The values below are densities of states near the Fermi level of 10 crystals that contain silicon, computed with PBEsol as implemented in GPAW 26.7.0. Unlike the other columns, the mean atomic mass comes directly from the formula, not from the calculations.

```
crystal,structure,mean atomic mass (u),DOS within 0.2 eV of the Fermi level (states/eV per atom)
Ta2CoNiSi2,R3m,89.28,0.5
TiSi2,P6_222,34.68,0.4
NbW2Si6,C222,69.90,0.2
MgSiP2,R-3m,28.58,0.4
SiSn7,Cm,107.38,0.1
Zr2W3Si4,C2/m,94.03,0.6
La2CuAgSi2,P-6m2,84.23,0.7
Pt2SiGe,P2_1,122.72,0.3
La2NiSiS6,P4/mmm,55.70,0.3
NiPd2RuSi4,Pm,60.62,0.3
```

Across the table, knowing the density of states near the Fermi level of a crystal says little about its mean atomic mass. The highest density of states near the Fermi level in the table belongs to La2CuAgSi2 (0.7 states/eV per atom), the lowest to SiSn7 (0.1 states/eV per atom).